**Distance to the site's neighbours, substitution energy and gap between filled and empty levels calculated for selenium-doped crystals**

The following table contains distance to the site's neighbours, substitution energy and gap between filled and empty levels for 14 selenium-doped crystals. The values were calculated with the unnamed plane-wave code at the r2SCAN level.

| crystal | crystal structure | defect | mean distance to neighbours (Å) | substitution energy (eV) | gap between filled and empty levels (eV) |
|---|---|---|---|---|---|
| Ga6In2Sb3As5 | P3m1 | Se-doped, cell of 48 atoms | 2.6633 | -0.8 | 0.000 |
| GaIn3BiAs3 | Amm2 | Se-doped, cell of 32 atoms | 2.7807 | -0.1 | 0.000 |
| HgTe | P3_221 | Se-doped, cell of 24 atoms | 2.5361 | -0.1 | 1.032 |
| ZnCd2Hg3Te3S3 | Cm | Se-doped, cell of 36 atoms | 2.4439 | -0.1 | 0.000 |
| MgCd5S6 | P3m1 | Se-doped, cell of 36 atoms | 2.6331 | 0.2 | 1.741 |
| ZnAg2SiS4 | Pc | Se-doped, cell of 32 atoms | 2.5157 | 0.4 | 2.169 |
| Nb2W2MoS10 | – | Se-doped, sheet, cell of 30 atoms | 2.5742 | 0.4 | 0.000 |
| CdSiP2 | I-42d | Se-doped, cell of 40 atoms | 2.6702 | 2.3 | 1.376 |
| ZnO | rock salt | Se-doped, cell of 54 atoms | 2.3626 | 4.4 | 1.164 |
| InN | wurtzite | Se-doped, cell of 48 atoms | 2.1001 | 4.5 | 0.000 |
| AlAgO2 | R-3m | Se-doped, cell of 52 atoms | 2.3483 | 5.3 | 1.701 |
| KNbO3 | P4mm | Se-doped, cell of 40 atoms | 2.4182 | 5.5 | 1.041 |
| AlN | zinc blende | Se-doped, cell of 54 atoms | 2.2668 | 5.6 | 0.000 |
| PbTiO3 | P4mm | Se-doped, cell of 40 atoms | 2.0345 | 8.5 | 2.441 |

Crystals with a larger distance to the site's neighbours tend to have a lower substitution energy. Against this trend, the substitution energy of Se-doped CdSiP2 (2.3 eV) is higher than that of Se-doped ZnCd2Hg3Te3S3 (-0.1 eV), even though the distance to the site's neighbours of Se-doped CdSiP2 (2.6702 Å) is larger than that of Se-doped ZnCd2Hg3Te3S3 (2.4439 Å). Among the crystals listed, Se-doped GaIn3BiAs3 has the largest distance to the site's neighbours, at 2.7807 Å, and Se-doped PbTiO3 the smallest, at 2.0345 Å. The 4 crystals that contain oxygen have a mean distance to the site's neighbours of 2.2909 Å, the others one of 2.5184 Å. The distance to the site's neighbours of Se-doped ZnCd2Hg3Te3S3 (2.4439 Å) is nearly the same as that of Se-doped KNbO3 (2.4182 Å), but the substitution energy differs clearly: -0.1 eV against 5.5 eV.

The defects are taken as neutral, and their energies refer to atoms exchanged with the pure elements.